**Defect formation energy, outward shift of the neighbours and maximum shift of a host atom of point defects in crystals that contain tantalum**

Calculated quantities: defect formation energy, outward shift of the neighbours and maximum shift of a host atom. Set: 13 point defects in crystals that contain tantalum. Method: MACE-MPA-0. Program: MACE.

| crystal | crystal structure | defect | defect formation energy (eV) | mean outward shift of neighbours (Å) | max. shift of a host atom (Å) |
|---|---|---|---|---|---|
| ScTaPb2O6 | Amm2 | O vacancy (next to 1 Ta), cell of 29 atoms | 5.34 | 0.34 | 0.7 |
| TiTaAlC | P-3m1 | Al-on-C antisite (next to 6 Ti), cell of 32 atoms | 5.76 | 0.26 | 0.3 |
| ZrTa4C5 | I4/m | Ta vacancy, cell of 29 atoms | 4.57 | 0.09 | 0.1 |
| HfTa2C3 | P-3m1 | Ta vacancy, cell of 23 atoms | 5.27 | 0.07 | 0.1 |
| Ta2Nb2C3 | R3m | Nb vacancy (6-fold site), cell of 27 atoms | 4.42 | 0.05 | 0.1 |
| ZrTa7C8 | I4/mmm | Ta vacancy (site 2 of 3), cell of 31 atoms | 4.23 | 0.04 | 0.1 |
| TaC | rock salt | Ta vacancy, cell of 31 atoms | 3.78 | 0.04 | 0.0 |
| YTaO4 | P2/c | O vacancy (4-fold site), cell of 23 atoms | 6.25 | 0.01 | 0.1 |
| TiTa2NbC4 | R3m | Ti-on-Ta antisite (site 2 of 2), cell of 32 atoms | −0.78 | −0.02 | 0.0 |
| Hf3TaSi8 | C222 | Ta-on-Hf antisite (next to 4 Hf and 10 Si), cell of 24 atoms | 0.12 | −0.02 | 0.0 |
| TaNbC2 | P-6m2 | Ta-on-Nb antisite, cell of 32 atoms | −0.23 | −0.02 | 0.0 |
| ZrTaNb2Si8 | C222 | Si vacancy (next to 3 Nb, 9 Si and 2 Zr), cell of 35 atoms | 1.64 | −0.02 | 0.2 |
| HfTaSi2 | P4/mmm | Hf vacancy, cell of 31 atoms | 2.35 | −0.35 | 0.4 |

The data show a tendency for a larger outward shift of the neighbours to go with a higher defect formation energy. Compare the Ta vacancy in ZrTa4C5 (outward shift of the neighbours 0.09 Å, defect formation energy 4.57 eV) with the O vacancy in YTaO4 (outward shift of the neighbours 0.01 Å, defect formation energy 6.25 eV). Here the crystal with the larger outward shift of the neighbours has the lower defect formation energy.

Outward shift of the neighbours ranges from −0.35 Å for the Hf vacancy in HfTaSi2 to 0.34 Å for the O vacancy in ScTaPb2O6. Splitting the table into the 3 crystals that contain silicon and the remainder gives mean outward shifts of the neighbours of −0.13 Å and 0.09 Å, respectively.